### Maximum gap near the Fermi level and distance to the site's neighbours for a set of bismuth-doped crystals

The table below holds the maximum gap near the Fermi level and distance to the site's neighbours for 16 bismuth-doped crystals. All values are computed with PBEsol in GPAW 26.7.0.

```
crystal,crystal structure,defect,max. gap near the Fermi level (eV),mean distance to neighbours (Å)
Si3N4,P31c,"Bi-doped, cell of 28 atoms",1.906,2.1209
GeTe,R3m,"Bi-doped, cell of 32 atoms",0.353,2.9617
HfSe2,–,"Bi-doped, sheet, cell of 36 atoms",0.643,2.8665
Li2HfPbSe4,Pmm2,"Bi-doped, cell of 32 atoms",0.503,2.7922
CaCl2,Pnnm,"Bi-doped, cell of 24 atoms",2.813,2.9090
ZrSe2,–,"Bi-doped, sheet, cell of 36 atoms",0.505,2.9335
SrAgSF,P4/nmm,"Bi-doped, cell of 32 atoms",1.409,2.6861
Ga3AlAs4,P3m1,"Bi-doped, cell of 32 atoms",0.263,2.6289
BeTe,zinc blende,"Bi-doped, cell of 32 atoms",1.502,2.4679
Si9Ge5,R3m,"Bi-doped, cell of 42 atoms",0.295,2.6856
AlGa2As3,Imm2,"Bi-doped, −1% biaxial strain in the (001) plane, cell of 30 atoms",0.708,2.6422
GaAlAs2,Cm,"Bi-doped, −0.8% biaxial strain in the (100) plane, cell of 32 atoms",0.547,2.6189
ZnTe,P6_422,"Bi-doped, cell of 24 atoms",0.248,2.6578
Cd2SeS,R3m,"Bi-doped, −3% biaxial strain in the (0001) plane, cell of 28 atoms",0.967,2.7874
CdS,wurtzite,"Bi-doped, cell of 36 atoms",0.216,2.7887
Si9Sn,I-4m2,"Bi-doped, cell of 50 atoms",0.233,2.6423
```

The distance to the site's neighbours ranges from 2.1209 Å for Bi-doped Si3N4 up to 2.9617 Å for Bi-doped GeTe. The distance to the site's neighbours and the maximum gap near the Fermi level do not follow each other in any clear way here. I split the table into the 3 crystals that contain silicon and the others. The mean distance to the site's neighbours is 2.4829 Å for the first group and 2.7493 Å for the second.